**Films with (11-20) faces: band gap, ionisation energy and electron affinity**

We list below the band gap, ionisation energy and electron affinity of 16 films with (11-20) faces. None of these numbers is measured: all come from optB86b-vdW calculations run in VASP. We did not relax the structures with the same method: that step had already been done with PBEsol.

\begin{tabular}{lrrrrr}
\hline
crystal & crystal structure & film & band gap (eV) & ionisation energy (eV) & electron affinity (eV) \\
\hline
MgZnO2(11-20) & P3m1 & 4.9 Å & 2.24 & 5.9 & 3.62 \\
TaAgO3(11-20) & R-3c & 11.0 Å & 1.92 & 5.8 & 3.91 \\
Zn7Al7Sb2P5S7(11-20) & – & 13 Å, Sb at the surface & 1.54 & 5.6 & 4.05 \\
HgCdTe2(11-20) & P3m1 & 4.6 Å & 1.84 & 5.4 & 3.60 \\
AlTlAsP(11-20) & P3m1 & 6.2 Å & 0.47 & 5.3 & 4.86 \\
CdPbSeS(11-20) & R3m & 8.2 Å & 1.23 & 5.0 & 3.78 \\
Sn2SeS(11-20) & R-3m & 4.1 Å & 1.22 & 5.0 & 3.75 \\
Ge2TeS(11-20) & R3m & 8.0 Å & 0.74 & 4.9 & 4.19 \\
NaAlO2(11-20) & R-3m & 4.3 Å & 2.22 & 4.9 & 2.63 \\
MnTe(11-20) & wurtzite & 4.4 Å & 0.26 & 4.8 & 4.58 \\
SiGeSn2(11-20) & R3m & 6.4 Å, H-capped & 1.20 & 4.8 & 3.60 \\
GeTe(11-20) & R3m & 22.9 Å & 0.44 & 4.8 & 4.32 \\
CuScO2(11-20) & P6\_3/mmc & 8.0 Å & 2.12 & 4.4 & 2.29 \\
BaCaS2(11-20) & R-3m & 8.5 Å & 2.15 & 4.3 & 2.13 \\
Ba2SO(11-20) & R-3m & 8.3 Å & 1.97 & 4.0 & 1.98 \\
CaCuP(11-20) & P6\_3/mmc & 8.0 Å & 0.72 & 3.8 & 3.09 \\
\hline
\end{tabular}

The band gap ranges from 0.26 eV for MnTe(11-20) up to 2.24 eV for MgZnO2(11-20). As a rule of thumb, a larger electron affinity goes with a smaller band gap in this table, with some exceptions. TaAgO3(11-20) and CaCuP(11-20) go against this. Although TaAgO3(11-20) has the larger electron affinity of the two (3.91 eV and 3.09 eV), its band gap of 1.92 eV is larger than the 0.72 eV of CaCuP(11-20). The mean band gap is 2.09 eV for the 5 crystals that contain oxygen and 1.07 eV for all the others. MgZnO2(11-20) and SiGeSn2(11-20) have nearly the same electron affinity, 3.62 eV and 3.60 eV, but clearly different band gaps: 2.24 eV and 1.20 eV.